**Table of volume per atom and maximum atomic spin moment, crystals that contain iron**

Calculated values (PBE, Quantum ESPRESSO 7.5) of the volume per atom and maximum atomic spin moment are tabulated for 10 crystals that contain iron. Unlike the other columns, the mean atomic mass is fixed by the formula.

\begin{tabular}{lrrrr}
\hline
crystal & structure & mean atomic mass (u) & volume per atom (Å³) & max. spin moment of an atom (μB) \\
\hline
Ga2FeTe4 & P-42m & 101 & 31.2 & 3.1 \\
MnFeAs & P-62m & 62 & 13.1 & 3.0 \\
NbFe2 & P6\_3/mmc & 68 & 13.1 & 1.5 \\
InFe2BiO6 & R3 & 53 & 12.2 & 3.6 \\
Fe6PtSi & P4/mmm & 70 & 12.1 & 2.7 \\
Fe3RhN & Pm-3m & 57 & 11.4 & 2.5 \\
Fe2Co2N & P4/mmm & 49 & 10.6 & 2.2 \\
AlFe2B2 & Cmmm & 32 & 9.2 & 1.4 \\
Fe3C2 & I4/mmm & 38 & 9.2 & 1.9 \\
FeCoB2 & Pmc2\_1 & 34 & 7.8 & 1.1 \\
\hline
\end{tabular}

The volume per atom ranges from 7.8 Å³ for FeCoB2 to 31.2 Å³ for Ga2FeTe4. A tendency is seen for the volume per atom to be larger in crystals whose mean atomic mass is higher. Against the tendency, the volume per atom of Fe6PtSi is smaller than that of MnFeAs (12.1 Å³ against 13.1 Å³), although Fe6PtSi has the higher mean atomic mass (70 u against 62 u).